**Calculated Debye temperature, minimum optical phonon frequency and longitudinal speed of sound for crystals of space group Pmmm**

Here you will find 18 crystals of space group Pmmm together with their Debye temperature, minimum optical phonon frequency and longitudinal speed of sound. Every value comes from a PET-OMat-S calculation run in UPET.

| crystal | elastic Debye temperature (K) | min. optical phonon at Γ (cm⁻¹) | longitudinal speed of sound (km/s) |
|---|---|---|---|
| ErTiC4 | 592 | 84 | 6.540 |
| Mn2Ni5Pt | 431 | 121 | 5.343 |
| Ta3Si5 | 426 | -87 | 5.636 |
| Fe3Ni4Pt | 407 | 94 | 5.206 |
| TaCoAgRu | 387 | 90 | 5.168 |
| CoNiPdPt | 359 | 114 | 4.706 |
| Ta2Ni5Pd5 | 358 | 66 | 4.963 |
| MnFeNiPd | 356 | 135 | 4.335 |
| Re7W | 352 | 44 | 5.039 |
| MnNiPdPt | 337 | 120 | 4.515 |
| Ta3VSi4 | 333 | -84 | 5.067 |
| FePd2Pt | 330 | 102 | 3.970 |
| MnFePt2 | 324 | 95 | 4.421 |
| AlNiAgPt | 322 | 83 | 4.638 |
| Fe2CoPt | 310 | 122 | 4.660 |
| HfVGa4 | 306 | 52 | 4.378 |
| CdPb3Te3Se | 165 | -45 | 2.947 |
| InCuAu2 | 156 | 33 | 3.093 |

Among the crystals in the table, ErTiC4 has the highest Debye temperature at 592 K, and InCuAu2 has the lowest at 156 K. There is a general trend in the table for the Debye temperature to be higher where the longitudinal speed of sound is higher. The trend does not hold for Fe2CoPt and MnFeNiPd. Fe2CoPt has a higher longitudinal speed of sound than MnFeNiPd (4.660 km/s and 4.335 km/s). Its Debye temperature of 310 K is still lower than the 356 K of MnFeNiPd. Some entries in the phonon table may be negative. These are imaginary frequencies, and their presence means that the structure is not stable in this form.